For 19 crystals of space group R-3m, the elastic constant C12 and Poisson's ratio were calculated with PBEsol using Quantum ESPRESSO 7.5, and the results are given below.

| crystal | C12 (GPa) | Poisson's ratio |
|---|---|---|
| Zn3CdO4 | 140.04 | 0.35 |
| MgZnO2 | 110.61 | 0.29 |
| NaCoO2 | 93.24 | 0.25 |
| LiAlO2 | 88.50 | 0.21 |
| GaCuO2 | 88.18 | 0.34 |
| LiInO2 | 84.36 | 0.30 |
| MgGeO2 | 78.07 | 0.30 |
| KScO2 | 64.64 | 0.24 |
| AuIrSe2 | 62.67 | 0.38 |
| LaAgF4 | 56.57 | 0.36 |
| CaZnO2 | 39.84 | 0.37 |
| SrZnO2 | 35.97 | 0.40 |
| NaScS2 | 31.72 | 0.23 |
| Mg | 28.00 | 0.28 |
| Ge2SeS | 27.99 | 0.20 |
| RbScSe2 | 22.92 | 0.24 |
| ScAuTe2 | 21.58 | 0.39 |
| LiSbTe2 | 19.72 | 0.24 |
| CsYTe2 | 14.67 | 0.26 |

In these results, elastic constant C12 and Poisson's ratio did not appear to be related in any clear way. For MgZnO2 110.61 GPa, CaZnO2 39.84 GPa, SrZnO2 35.97 GPa, in which one element moved down its group, the elastic constant C12 went down at every step.